**Table of minimum direct gap, density and mean nearest-neighbour distance for elemental crystals**

7 elemental crystals listed. Their minimum direct gap, density and mean nearest-neighbour distance were calculated with rSCAN, run in VASP 6.6.1.

| crystal | structure | minimum direct gap (eV) | density (g/cm³) | mean nearest-neighbour distance (Å) |
|---|---|---|---|---|
| C | diamond | 5.86 | 3.55 | 1.5397 |
| Si | diamond | 2.74 | 2.32 | 2.3535 |
| S | P3_121 | 2.68 | 1.96 | 2.0591 |
| Si | P6_3/mmc | 1.61 | 2.33 | 2.3497 |
| Te | P3_121 | 0.51 | 5.85 | 2.8357 |
| Ge | diamond | 0.28 | 5.24 | 2.4628 |
| Ge | P6_3/mmc | 0.23 | 5.25 | 2.4580 |

Minimum direct gap runs from 0.23 eV for Ge (P6_3/mmc) up to 5.86 eV for C. Minimum direct gap and mean nearest-neighbour distance tend to move in opposite directions here. There are exceptions. Compare Te and Ge (P6_3/mmc). Te has the larger minimum direct gap, 0.51 eV against 0.23 eV. But its mean nearest-neighbour distance is larger, 2.8357 Å against 2.4580 Å.